## Crystals of space group Pm that contain silicon: calculated lattice parameter b, mean nearest-neighbour distance, density and density of states near the Fermi level

The table lists the lattice parameter b, mean nearest-neighbour distance, density and density of states near the Fermi level of 8 crystals of space group Pm that contain silicon, calculated with vdW-DF-C09 in SIESTA.

\begin{tabular}{lrrrr}
\hline
crystal & b (Å) & mean nearest-neighbour distance (Å) & density (g/cm³) & DOS within 0.2 eV of the Fermi level (states/eV per atom) \\
\hline
Co2NiPd3Si3 & 3.5027 & 2.31 & 8.499 & 0.7 \\
NiPd3Ir2Si3 & 3.6354 & 2.38 & 11.523 & 0.5 \\
NiPd3Ru2Si3 & 3.7141 & 2.36 & 9.138 & 0.6 \\
CoPtIr2Si4 & 3.3585 & 2.37 & 11.229 & 0.2 \\
NiPtIr2Si4 & 3.4784 & 2.39 & 11.098 & 0.2 \\
Co2NiPtSi4 & 3.3115 & 2.30 & 7.980 & 0.3 \\
PtIr2RuSi4 & 3.2131 & 2.42 & 11.560 & 0.3 \\
NiPd3Pt2Si3 & 3.5018 & 2.40 & 11.462 & 0.2 \\
\hline
\end{tabular}

Crystals with a higher density mostly have a larger mean nearest-neighbour distance as well. The tendency fails for NiPd3Ir2Si3 and NiPtIr2Si4. Although NiPd3Ir2Si3 has the higher density, 11.523 g/cm³ against 11.098 g/cm³, its mean nearest-neighbour distance of 2.38 Å is smaller than the 2.39 Å of NiPtIr2Si4.

Among these crystals, the density is highest for PtIr2RuSi4, at 11.560 g/cm³, and lowest for Co2NiPtSi4, at 7.980 g/cm³. The mean density is 11.352 g/cm³ for the 4 crystals that contain iridium and 9.270 g/cm³ for all others.